Calculations with LDA in Quantum ESPRESSO 7.5 gave the effective electron mass and minimum direct gap of 10 crystals of four elements. The table shows the results. A separate relaxation with PBEsol gave the crystal structures used here. The mean atomic mass comes from the chemical formula, not from the calculations.

| crystal | electron mass (mₑ) | mean atomic mass (u) | minimum direct gap (eV) |
|---|---|---|---|
| Zn6CdHgS8 (P3m1) | 0.14 | 60.11 | 0.683 |
| YAlIn2N4 (P3m1) | 0.15 | 50.19 | 0.853 |
| Tl2Au2SnS4 (Ibam) | 0.38 | 116.63 | 1.063 |
| Y3Al2InN6 (P3m1) | 0.22 | 43.30 | 1.228 |
| Zn2BeCd3S6 (P3m1) | 0.16 | 55.78 | 1.254 |
| Sc3Al2InN6 (P3m1) | 0.35 | 32.31 | 1.682 |
| CaTi2GeO6 (Fm-3m) | 0.55 | 30.44 | 1.926 |
| Si2GeSnO8 (Pm) | 0.34 | 31.29 | 2.276 |
| BaSrHf2O6 (I-42m) | 0.65 | 67.79 | 3.928 |
| Cs2KYCl6 (Fm-3m) | 0.40 | 60.65 | 4.872 |

The effective electron mass is largest for BaSrHf2O6, at 0.65 mₑ. It is smallest for Zn6CdHgS8, at 0.14 mₑ. Crystals with a larger effective electron mass mostly have a larger minimum direct gap as well. An exception is Tl2Au2SnS4. Its effective electron mass of 0.38 mₑ is larger than the 0.16 mₑ of Zn2BeCd3S6. Its minimum direct gap of 1.063 eV is smaller than the 1.254 eV of Zn2BeCd3S6. The 3 crystals that contain oxygen have a mean effective electron mass of 0.51 mₑ. The others have a mean of 0.26 mₑ.

Calculations of this kind cannot tell whether each crystal can be made. Some of them are known only on paper.